Formation energy, Debye temperature and elastic constant C11 of crystals of space group I-42m

We calculated the formation energy, Debye temperature and elastic constant C11 of 7 crystals of space group I-42m. The method was SevenNet-0, and the runs were done in SevenNet 0.13.0.

| crystal | formation energy (eV/atom) | elastic Debye temperature (K) | C11 (GPa) |
|---|---|---|---|
| Zn2InAgSe4 | -0.56 | 183.9 | 60.0 |
| TiZnCu2Se4 | -0.59 | 201.4 | 66.7 |
| ZnCu2PbS4 | -0.36 | 207.3 | 77.8 |
| HfZnCu2S4 | -0.77 | 232.0 | 84.0 |
| Zn2InAgS4 | -0.61 | 254.9 | 74.9 |
| Mg2GaAgS4 | -0.96 | 280.8 | 69.0 |
| Zn2GaAgS4 | -0.65 | 283.7 | 86.3 |

ZnCu2PbS4 has the highest formation energy here, -0.36 eV/atom. Mg2GaAgS4 has the lowest, -0.96 eV/atom. Now compare the formation energy with the Debye temperature. Crystals whose formation energy is higher mostly have a lower Debye temperature. This is a tendency, not a strict rule. Not every pair follows this. For ZnCu2PbS4, the formation energy is -0.36 eV/atom, above the -0.56 eV/atom of Zn2InAgSe4. But the Debye temperature of ZnCu2PbS4 is 207.3 K, which is higher than the 183.9 K of Zn2InAgSe4.

Calculations like these do not tell us whether all of these crystals can be made. Some of them exist only on paper.